## Crystals of space group Pm: band gaps

This table holds calculated band gaps for 14 crystals of space group Pm. The method was r2SCAN, and the program was VASP. The crystal structures were relaxed beforehand with rev-vdW-DF2. The column of mean atomic mass needs no calculation. The formula fixes it.

```
crystal      band gap (eV)  mean atomic mass (u)
WMo3Te5S3             0.85                   100
Sn4TeSeS2             0.65                    93
GeBiSbTe4             0.27                   131
ReMo3Se3S5            0.00                    73
Ge2Sn2Te3Se           0.29                   106
ReMo3Te3S5            0.00                    85
Ge4TeSe2S             0.75                    76
Ge2Sn2Se3S            0.73                    81
Ge3SnTe4              0.16                   106
CuSnO2                0.00                    54
Sn2Pb2Te3Se           0.56                   139
WMo3O12               1.66                    41
ReTeS                 0.00                   115
MoTeS                 0.46                    85
```

Mean band gap: 0.00 eV for the 3 crystals that contain rhenium, 0.58 eV for the others. The band gap and the mean atomic mass show no clear relation in this table.